The table below lists the calculated mean nearest-neighbour distances of 14 crystals of space group Cm that contain nitrogen, obtained with PET-MAD-S 1.6+D3(BJ) in UPET. The mean atomic mass is not a calculated result but follows directly from the chemical formula. It is worth keeping in mind that such calculations say nothing about whether every one of these crystals can be made. Some are known only on paper.

| crystal | mean nearest-neighbour distance (Å) | mean atomic mass (u) |
|---|---|---|
| AlB5PN5 | 1.5154 | 15.17 |
| GaB5PN5 | 1.5173 | 18.73 |
| InB5PN5 | 1.5433 | 22.49 |
| Al2GaBN4 | 1.7408 | 23.82 |
| Al5GaN6 | 1.8856 | 24.06 |
| NaLi2Sc3N3Cl3 | 2.2769 | 26.68 |
| AsPN2Cl4 | 1.8462 | 34.46 |
| Y2Sc2AlN5 | 2.1277 | 36.47 |
| Al3GaIn2N6 | 1.9330 | 38.70 |
| YAl3In2N6 | 1.9526 | 40.29 |
| VInN2Cl2 | 2.0610 | 44.11 |
| AsPBr4N2 | 1.9341 | 56.69 |
| GaIn2N3 | 2.0280 | 56.90 |
| In4N3Cl3 | 2.2079 | 60.77 |

The mean nearest-neighbour distance spans from 1.5154 Å for AlB5PN5 up to 2.2769 Å for NaLi2Sc3N3Cl3. The mean nearest-neighbour distance and the mean atomic mass tend to rise together, with a larger mean nearest-neighbour distance generally accompanied by a higher mean atomic mass.

Not every crystal follows this pattern. Compare NaLi2Sc3N3Cl3 and AsPBr4N2, whose mean nearest-neighbour distance values are 2.2769 Å and 1.9341 Å, respectively. Although the mean nearest-neighbour distance of NaLi2Sc3N3Cl3 is larger, its mean atomic mass (26.68 u) is lower than that of AsPBr4N2 (56.69 u). For the series AlB5PN5 1.5154 Å, GaB5PN5 1.5173 Å, InB5PN5 1.5433 Å, where only one element changes down a group, the mean nearest-neighbour distance goes up at every step.